Films that contain aluminium: surface energy and mean nearest-neighbour distance

Calculated values of surface energy and mean nearest-neighbour distance are tabulated for 6 films that contain aluminium. The method is PET-OMat-S+D3(BJ) and the program UPET 0.3.1.

| crystal | crystal structure | film | surface energy (J/m²) | mean nearest-neighbour distance (Å) |
|---|---|---|---|---|
| GaAlN2(010) | Cm | 7.9 Å | 2.40 | 1.87 |
| AlInP2(100) | P-4m2 | 14.0 Å | 0.95 | 2.42 |
| AlGa3As2P2(010) | Cm | 3.9 Å | 0.79 | 2.34 |
| InAlSb2(11-20) | R3m | 9.0 Å | 0.61 | 2.71 |
| Sc3AlN4(11-20) | R-3m | 6.3 Å | 2.95 | 2.01 |
| AlGa2SbAs2(100) | I-4m2 | 4.2 Å | 0.67 | 2.46 |

The extremes of mean nearest-neighbour distance are InAlSb2(11-20) with 2.71 Å and GaAlN2(010) with 1.87 Å. On the whole, the mean nearest-neighbour distance is smaller where the surface energy is higher. AlInP2(100) and AlGa3As2P2(010) go against this: AlInP2(100) has the higher surface energy (0.95 J/m² against 0.79 J/m²), yet its mean nearest-neighbour distance is larger (2.42 Å against 2.34 Å).